A comparison of formation energy, minimum direct gap, mean nearest-neighbour distance and density in crystals of three elements

The 12 crystals of three elements considered here were each calculated with PBE, using VASP, and their formation energy, minimum direct gap, mean nearest-neighbour distance and density are collected in the table.

| crystal | formation energy (eV/atom) | minimum direct gap (eV) | mean nearest-neighbour distance (Å) | density (g/cm³) |
|---|---|---|---|---|
| TlAgI2 (P4/mmm) | -0.33 | 1.5 | 3.4591 | 7.054 |
| TlCdI3 (Cmcm) | -0.71 | 2.1 | 3.1202 | 5.956 |
| TlAgTe (Pnma) | -0.22 | 0.7 | 3.0183 | 8.382 |
| Na3AuCl4 (I4/mmm) | -1.33 | 1.9 | 2.8159 | 3.733 |
| Sr2Cl2O (Cmmm) | -2.46 | 3.8 | 2.7245 | 3.527 |
| LiScS2 (R3m) | -1.52 | 2.6 | 2.3972 | 2.060 |
| GeSnO4 (Pnc2) | -1.57 | 1.1 | 1.9170 | 6.446 |
| Li6MgO4 (P6_3mc) | -1.89 | 4.3 | 1.9125 | 2.107 |
| HfGeO4 (I4_1/a) | -2.60 | 4.1 | 1.8515 | 8.269 |
| Al4GeO8 (C2/m) | -2.70 | 3.8 | 1.8130 | 3.859 |
| Al3BN4 (Pm) | -1.16 | 4.2 | 1.7410 | 3.250 |
| Mg3N2O8 (P2_1/c) | -1.22 | 5.1 | 1.5330 | 2.676 |

With a mean nearest-neighbour distance of 3.4591 Å, TlAgI2 stands at the top of the set. Mg3N2O8 stands at the bottom, with 1.5330 Å. An inverse relation between minimum direct gap and mean nearest-neighbour distance is apparent. Crystals whose minimum direct gap is larger generally have a smaller mean nearest-neighbour distance, though not in every case. An exception is TlCdI3. Its minimum direct gap (2.1 eV) is larger than that of GeSnO4 (1.1 eV), yet its mean nearest-neighbour distance, 3.1202 Å, is larger than the 1.9170 Å of GeSnO4.